Mean nearest-neighbour distance and density of states near the Fermi level of crystals of space group R32

Recorded below are the mean nearest-neighbour distance and density of states near the Fermi level of 7 crystals of space group R32. Every value was calculated with PBEsol using GPAW.

\begin{tabular}{lrr}
\hline
crystal & mean nearest-neighbour distance (Å) & DOS within 0.2 eV of the Fermi level (states/eV per atom) \\
\hline
YTiAl2O6 & 1.9252 & 0.286 \\
Ni3Se2 & 2.3376 & 0.406 \\
Mg3S2 & 2.5452 & 0.435 \\
Cu2Pt & 2.6176 & 0.510 \\
Cr3Mo3Si2 & 2.3989 & 0.643 \\
Cr3Mo3Ge2 & 2.4255 & 0.684 \\
Hf3Nb3Si2 & 2.6621 & 1.223 \\
\hline
\end{tabular}

No crystal in the table exceeds Hf3Nb3Si2 in density of states near the Fermi level (1.223 states/eV per atom), and none falls below YTiAl2O6 (0.286 states/eV per atom). Sorting the table by mean nearest-neighbour distance shows the density of states near the Fermi level increasing for the most part. The tendency fails for Mg3S2 relative to Cr3Mo3Si2: the mean nearest-neighbour distance is larger for Mg3S2 (2.5452 Å, as against 2.3989 Å), whereas the density of states near the Fermi level is lower (0.435 states/eV per atom, as against 0.643 states/eV per atom).